Films that contain sodium: ionisation energy and band gap

I ran HSE06@PBE calculations in GPAW 26.7.0 for 11 films that contain sodium, and the table collects the resulting ionisation energy and band gap. The structures themselves come from an earlier relaxation with PBE.

| crystal | crystal structure | film | ionisation energy (eV) | band gap (eV) |
|---|---|---|---|---|
| NaS(10-10) | P-62m | 11.1 Å | 4.5 | 1.44 |
| Na2Se(110) | antifluorite | 4.8 Å | 5.0 | 2.90 |
| Na4H3F(110) | P4/mmm | 4.8 Å | 5.0 | 4.14 |
| NaSbSeS(11-20) | R3m | 6.1 Å | 5.1 | 1.31 |
| NaBiTe2(11-20) | R-3m | 4.5 Å | 5.2 | 2.17 |
| NaBiS2(100) | Fdd2 | 10.2 Å | 5.4 | 1.51 |
| KNaCl2(11-20) | R-3m | 6.4 Å | 6.8 | 5.37 |
| NaInO2(10-10) | R-3m | 5.7 Å | 7.1 | 2.09 |
| Na5I2Cl3(100) | C2/m | 18.4 Å | 7.2 | 4.46 |
| Na2SO4(001) | Fddd | 9.4 Å | 8.3 | 6.40 |
| NaInF4(11-20) | R-3m | 7.8 Å | 9.9 | 6.20 |

If I sort the table by band gap, Na2SO4(001) comes out on top at 6.40 eV and NaSbSeS(11-20) at the bottom at 1.31 eV. The band gap and the ionisation energy largely move in step: the larger the one, the higher the other, as a rule. The tendency does not hold for Na4H3F(110) compared with NaBiS2(100). Although the band gap of Na4H3F(110) is larger (4.14 eV against 1.51 eV), its ionisation energy, 5.0 eV, is lower than the 5.4 eV of NaBiS2(100).